## Crystals of space group I4/mmm that contain copper: formation energy, density and density of states near the Fermi level

For 6 crystals of space group I4/mmm that contain copper, the table gives the formation energy, density and density of states near the Fermi level. The calculations used PBEsol as implemented in the unnamed code. Unlike the other columns, the mean atomic mass comes from the formula, not from the calculations.

```json
[
  {"crystal": "Ti2AlCu", "formation energy (eV/atom)": -0.2571, "density (g/cm³)": 5.27, "mean atomic mass (u)": 46.6, "DOS within 0.2 eV of the Fermi level (states/eV per atom)": 1.16},
  {"crystal": "Ti2GaCu", "formation energy (eV/atom)": -0.3318, "density (g/cm³)": 6.59, "mean atomic mass (u)": 57.3, "DOS within 0.2 eV of the Fermi level (states/eV per atom)": 1.08},
  {"crystal": "AlCu7", "formation energy (eV/atom)": -0.1018, "density (g/cm³)": 8.42, "mean atomic mass (u)": 59.0, "DOS within 0.2 eV of the Fermi level (states/eV per atom)": 0.28},
  {"crystal": "Ti2InCu", "formation energy (eV/atom)": -0.1298, "density (g/cm³)": 7.10, "mean atomic mass (u)": 68.5, "DOS within 0.2 eV of the Fermi level (states/eV per atom)": 1.24},
  {"crystal": "In4Cu3", "formation energy (eV/atom)": 0.0529, "density (g/cm³)": 8.22, "mean atomic mass (u)": 92.8, "DOS within 0.2 eV of the Fermi level (states/eV per atom)": 0.36},
  {"crystal": "In4Cu", "formation energy (eV/atom)": 0.0576, "density (g/cm³)": 7.89, "mean atomic mass (u)": 104.6, "DOS within 0.2 eV of the Fermi level (states/eV per atom)": 0.44}
]
```

There is a tendency for the mean atomic mass to increase with the formation energy. Ti2AlCu and Ti2GaCu go against this tendency. The formation energy of Ti2AlCu is higher (-0.2571 eV/atom against -0.3318 eV/atom), yet its mean atomic mass is lower (46.6 u against 57.3 u). In4Cu has the highest formation energy, at 0.0576 eV/atom, and Ti2GaCu the lowest, at -0.3318 eV/atom.